**A computational survey of band gap and lattice parameter a in crystals of the CdI2 type that contain chlorine**

This table lists 8 crystals of the CdI2 type that contain chlorine together with their band gap and lattice parameter a, each computed with rev-vdW-DF2 as implemented in VASP 6.6.1.

```
crystal  band gap (eV)   a (Å)
MgCl2             5.39  3.6289
BeCl2             5.80  3.2477
SnCl2             1.98  4.2480
NiCl2             0.81  3.4525
MnCl2             1.47  3.6605
PbCl2             2.60  4.3418
FeCl2             0.00  3.4720
CdCl2             3.33  3.8581
```

For the crystals listed, knowledge of the lattice parameter a gives little indication of the band gap. Of the crystals considered, PbCl2 has the largest lattice parameter a, at 4.3418 Å, whereas BeCl2 has the smallest, at 3.2477 Å. Comparing MgCl2 with MnCl2, the lattice parameter a is almost unchanged (3.6289 Å and 3.6605 Å), yet the band gap separates them clearly, with 5.39 eV and 1.47 eV.